Calculated volume per atom and net spin moment per atom for crystals that contain gallium

Below are volume per atom and net spin moment per atom for 9 crystals that contain gallium. The values come from PBE calculations run in VASP.

```
crystal               volume per atom (Å³)  net moment per atom (μB)
TiAl2GaSb2As2 (Pmm2)                 27.16                       0.1
Nb3V2Ga4Sn2 (Pmmn)                   17.92                       0.0
Lu3Ga2Co6 (Im-3m)                    15.36                       0.4
Ti2V3Ga3 (P6_3/mcm)                  15.21                       0.1
YGa2Co3 (P6/mmm)                     14.88                       0.2
Ga2CoPd4 (Pnma)                      14.53                       0.0
YAl4Ga4Ni4 (I4/mmm)                  14.48                       0.0
GaInCo2Cu2 (P-6m2)                   13.59                       0.3
MnGaNi3Si (Pmma)                     11.75                       0.0
```

27.16 Å³ for TiAl2GaSb2As2 is the largest volume per atom listed. The smallest is 11.75 Å³, for MnGaNi3Si. Here the net spin moment per atom varies without a clear connection to the volume per atom.